# Calculated defect formation energy, maximum shift of a host atom and maximum gap near the Fermi level of point defects in crystals that contain silicon

Using VASP 6.6.1 at the LDA level, we obtain the defect formation energy, maximum shift of a host atom and maximum gap near the Fermi level for 14 point defects in crystals that contain silicon. The table below summarizes them.

| crystal | crystal structure | defect | defect formation energy (eV) | max. shift of a host atom (Å) | max. gap near the Fermi level (eV) |
|---|---|---|---|---|---|
| SiGeN2O | Cc | Si-on-Ge antisite, cell of 30 atoms | -2.781 | 0.18 | 3.975 |
| ZrSi5N8 | I-4 | O interstitial, cell of 29 atoms | -0.716 | 0.49 | 3.050 |
| Mg2SiSnN4 | I-4 | Mg interstitial, cell of 33 atoms | 4.182 | 0.79 | 1.268 |
| Si2GeN4 | P2_1/m | N vacancy (site 4 of 4), cell of 27 atoms | 5.740 | 0.23 | 1.284 |
| SiGe | Imm2 | Si-on-Ge antisite (site 5 of 5), cell of 30 atoms | 0.034 | 0.04 | 0.337 |
| Mg2SiGeN4 | P2_1 | Ge-on-Si antisite, cell of 32 atoms | 2.506 | 0.10 | 3.598 |
| Sr4SiIBr3 | P-43m | Br-on-Si antisite, cell of 36 atoms | -2.735 | 0.54 | 0.276 |
| ZrSiO4 | I4_1/amd | O vacancy, cell of 35 atoms | 6.185 | 0.24 | 2.619 |
| Si9Ge3N16 | P1 | Si interstitial, cell of 29 atoms | 5.036 | 0.31 | 1.838 |
| Mg2SiGeO6 | R3 | Ge-on-Mg antisite (site 2 of 2), cell of 40 atoms | 5.704 | 0.13 | 2.664 |
| SiC | P3m1 | F interstitial, cell of 41 atoms | 1.453 | 0.09 | 1.589 |
| SiO2 | P3_121 | O vacancy, cell of 26 atoms | 1.068 | 0.67 | 5.412 |
| SiGeSn2O8 | C2/m | O vacancy (next to 1 Ge and 2 Sn), cell of 35 atoms | 4.078 | 0.27 | 1.872 |
| Si4SnC5 | Cm | C vacancy (site 3 of 5), cell of 29 atoms | 4.564 | 0.09 | 1.136 |

Among these crystals, the Mg interstitial in Mg2SiSnN4 has the largest maximum shift of a host atom, 0.79 Å, and the Si-on-Ge antisite in SiGe the smallest, 0.04 Å. In this table the maximum shift of a host atom and the maximum gap near the Fermi level show no clear relation. A mean maximum shift of a host atom of 0.18 Å characterizes the 7 crystals that contain germanium, compared with 0.42 Å for the others.

The defect energies refer to neutral defects, with atoms exchanged against the pure elements.